The Fermi velocity and density of states near the Fermi level given below for 9 crystals of three elements were obtained from PBE calculations performed with FLEUR MaX-R8.1. The crystal structures had previously been relaxed with PBEsol. We note that the mean atomic mass follows from the composition and was not computed.

```
crystal  structure  mean Fermi velocity (×10⁵ m/s)  mean atomic mass (u)  DOS within 0.2 eV of the Fermi level (states/eV per atom)
Fe2CoNi       P2/m                             2.7                 57.33                                                      0.976
BaPtSn       P-6m2                             4.1                150.37                                                      0.830
Hf2NiRu     P4/mmm                             4.1                129.19                                                      0.695
NbNiPt        Imm2                             4.5                115.56                                                      0.692
NbMoN2        R-3m                             5.6                 54.22                                                      0.639
TiWN2       P4/mmm                             6.5                 64.93                                                      0.505
AlCuRh        P3m1                             5.5                 64.48                                                      0.462
NbWMo2        Cmmm                             7.2                117.16                                                      0.450
Al2CuAu       P2/m                             9.0                 78.62                                                      0.311
```

Fe2CoNi shows the highest density of states near the Fermi level of all entries, 0.976 states/eV per atom. At the other end of the range lies Al2CuAu, with 0.311 states/eV per atom. On the whole, the density of states near the Fermi level tends to be lower where the Fermi velocity is higher. NbMoN2 and AlCuRh provide a counterexample. The Fermi velocity of NbMoN2 is higher (5.6 ×10⁵ m/s against 5.5 ×10⁵ m/s), but the density of states near the Fermi level of NbMoN2 is higher (0.639 states/eV per atom against 0.462 states/eV per atom).